For 17 crystals that contain iridium, the mean nearest-neighbour distance and density were calculated with r2SCAN, using VASP, and are collected in the table. No calculation is involved in the mean atomic mass, which is fixed by the formula.

```json
[
  {"crystal": "IrRuO4", "structure": "P-42_1m", "mean nearest-neighbour distance (Å)": 1.95, "density (g/cm³)": 9.34, "mean atomic mass (u)": 59.55},
  {"crystal": "IrO2", "structure": "rutile", "mean nearest-neighbour distance (Å)": 1.97, "density (g/cm³)": 11.53, "mean atomic mass (u)": 74.74},
  {"crystal": "CoNi5Ir2Si8", "structure": "Pm", "mean nearest-neighbour distance (Å)": 2.29, "density (g/cm³)": 7.97, "mean atomic mass (u)": 60.09},
  {"crystal": "Ni3IrSi4", "structure": "Cc", "mean nearest-neighbour distance (Å)": 2.30, "density (g/cm³)": 7.92, "mean atomic mass (u)": 60.08},
  {"crystal": "Ni6Ir2Si3Ge", "structure": "Pm", "mean nearest-neighbour distance (Å)": 2.32, "density (g/cm³)": 10.46, "mean atomic mass (u)": 74.46},
  {"crystal": "Mn6NiIr", "structure": "P-6m2", "mean nearest-neighbour distance (Å)": 2.40, "density (g/cm³)": 11.02, "mean atomic mass (u)": 72.57},
  {"crystal": "Nb2PtIrMo4", "structure": "Pm", "mean nearest-neighbour distance (Å)": 2.57, "density (g/cm³)": 12.40, "mean atomic mass (u)": 119.61},
  {"crystal": "Ga2CoIr", "structure": "P4/mmm", "mean nearest-neighbour distance (Å)": 2.57, "density (g/cm³)": 12.45, "mean atomic mass (u)": 97.65},
  {"crystal": "Ti2Ir", "structure": "I4/mcm", "mean nearest-neighbour distance (Å)": 2.63, "density (g/cm³)": 9.39, "mean atomic mass (u)": 95.98},
  {"crystal": "IrRu3", "structure": "P3m1", "mean nearest-neighbour distance (Å)": 2.64, "density (g/cm³)": 15.02, "mean atomic mass (u)": 123.86},
  {"crystal": "Mg3Ir", "structure": "P6_3/mmc", "mean nearest-neighbour distance (Å)": 2.66, "density (g/cm³)": 6.00, "mean atomic mass (u)": 66.28},
  {"crystal": "Ir5Ru3", "structure": "Amm2", "mean nearest-neighbour distance (Å)": 2.68, "density (g/cm³)": 18.71, "mean atomic mass (u)": 158.04},
  {"crystal": "CeIr5", "structure": "P6/mmm", "mean nearest-neighbour distance (Å)": 2.71, "density (g/cm³)": 17.51, "mean atomic mass (u)": 183.54},
  {"crystal": "HfIr2", "structure": "cubic Laves", "mean nearest-neighbour distance (Å)": 2.75, "density (g/cm³)": 18.78, "mean atomic mass (u)": 187.64},
  {"crystal": "Rh2IrSn", "structure": "I4/mmm", "mean nearest-neighbour distance (Å)": 2.77, "density (g/cm³)": 14.03, "mean atomic mass (u)": 129.19},
  {"crystal": "Lu2NiIr", "structure": "Heusler", "mean nearest-neighbour distance (Å)": 2.87, "density (g/cm³)": 13.68, "mean atomic mass (u)": 150.21},
  {"crystal": "Lu4Zn2CuIr", "structure": "R-3m", "mean nearest-neighbour distance (Å)": 2.92, "density (g/cm³)": 11.42, "mean atomic mass (u)": 135.80}
]
```

Of the listed crystals, HfIr2 has the highest density, at 18.78 g/cm³, and Mg3Ir the lowest, at 6.00 g/cm³. In general, the mean atomic mass is higher where the density is higher.

Not all crystals follow this pattern. For IrRuO4, the density is 9.34 g/cm³ and thus higher than the 6.00 g/cm³ of Mg3Ir, while the mean atomic mass of IrRuO4 (59.55 u) is lower than that of Mg3Ir (66.28 u). Mg3Ir is less dense than IrRuO4 although its atoms are heavier. This is explained by the room they take up: the volume per atom is 18.335 Å³ for Mg3Ir against 10.590 Å³ for IrRuO4. Since density is mean atomic mass divided by volume per atom, the larger volume outweighs the heavier atoms. The 3 crystals that contain silicon have a mean density of 8.78 g/cm³, against 12.95 g/cm³ for the remaining crystals.